For 7 crystals of space group R-3m that contain oxygen, the minimum optical phonon frequency and elastic constant C33 were calculated with CHGNet 0.3.0 using the chgnet package, and the table gives the results.

| crystal | min. optical phonon at Γ (cm⁻¹) | C33 (GPa) |
|---|---|---|
| Mn3Co2O5 | 58.8 | 163 |
| Li4Co3RuO8 | 122.2 | 141 |
| TiVO4 | -173.4 | 280 |
| HfVO4 | -202.8 | 336 |
| Ni3Cu2SbO8 | 74.3 | 173 |
| HfGeO4 | 20.2 | 216 |
| CdNiO2 | 87.0 | 175 |

Li4Co3RuO8 has the highest minimum optical phonon frequency, 122.2 cm⁻¹, while HfVO4 has the lowest, -202.8 cm⁻¹. Crystals with a higher minimum optical phonon frequency mostly have a lower elastic constant C33. Compare CdNiO2 with Mn3Co2O5: the minimum optical phonon frequency is 87.0 cm⁻¹ against 58.8 cm⁻¹, while the elastic constant C33 is 175 GPa against 163 GPa, so CdNiO2 has the higher elastic constant C33 despite the higher minimum optical phonon frequency.

In the phonon frequency table, a negative entry stands for an imaginary frequency, which means the structure is not stable as given.